GPAW calculations at the PBEsol level gave the density of states near the Fermi level, density, mean nearest-neighbour distance and formation energy of 6 crystals of three elements shown in the table.

```
crystal  structure  DOS within 0.2 eV of the Fermi level (states/eV per atom)  density (g/cm³)  mean nearest-neighbour distance (Å)  formation energy (eV/atom)
Ti2SiSn      P-6m2                                                      0.811            5.886                               2.6806                     -0.4072
HfTiN2      P4/mmm                                                      0.394           10.029                               2.1886                     -1.8582
VReB4        P-6m2                                                      0.281            8.808                               1.9163                     -0.4111
TaSn2B        P3m1                                                      0.249            8.792                               2.4182                      0.4757
SiGe5C2       P3m1                                                      0.133            5.145                               2.1318                      0.5164
Li6SeC       P-6m2                                                      0.105            2.069                               2.1930                     -0.2176
```

The highest density of states near the Fermi level in the table is that of Ti2SiSn, 0.811 states/eV per atom, and the lowest is that of Li6SeC, 0.105 states/eV per atom. There is a tendency for the formation energy to be lower in crystals whose density of states near the Fermi level is higher. One exception is Ti2SiSn. Its density of states near the Fermi level is higher than that of HfTiN2 (0.811 states/eV per atom against 0.394 states/eV per atom), but its formation energy, -0.4072 eV/atom, is higher than that of HfTiN2, -1.8582 eV/atom.